Here we have 7 films with (001) faces, and for each one the table lists the maximum atomic spin moment and work function, all calculated with LDA in VASP 6.6.1. Just so it's clear where the structures come from, they had been relaxed with PBE beforehand, not with the method used for these values.

| crystal | crystal structure | film | max. spin moment of an atom (μB) | work function (eV) |
|---|---|---|---|---|
| Fe(001) | bcc | 8.5 Å | 2.9 | 4.31 |
| Sr2MnO4(001) | – | 12 Å, Sr at the surface | 2.6 | 3.52 |
| MnGe(001) | P2_13 | 4.8 Å | 2.5 | 4.82 |
| FeGe(001) | P2_13 | 7.0 Å | 1.9 | 4.71 |
| Co(001) | Fd-3m | 7.6 Å | 1.8 | 4.77 |
| FeB(001) | Pnma | 8.0 Å | 1.8 | 5.07 |
| Ni2Cu3Au(001) | – | 13 Å, Ni at the surface | 0.5 | 5.43 |

There's a trend here: go to a larger maximum atomic spin moment and the work function tends to be smaller. Not every pair fits. With 2.9 μB, Fe(001) has a larger maximum atomic spin moment than Sr2MnO4(001) (2.6 μB), and still its work function of 4.31 eV is larger than that of Sr2MnO4(001), 3.52 eV. If we look down the work function column, Ni2Cu3Au(001) has the largest work function, 5.43 eV, while Sr2MnO4(001) has the smallest work function, 3.52 eV.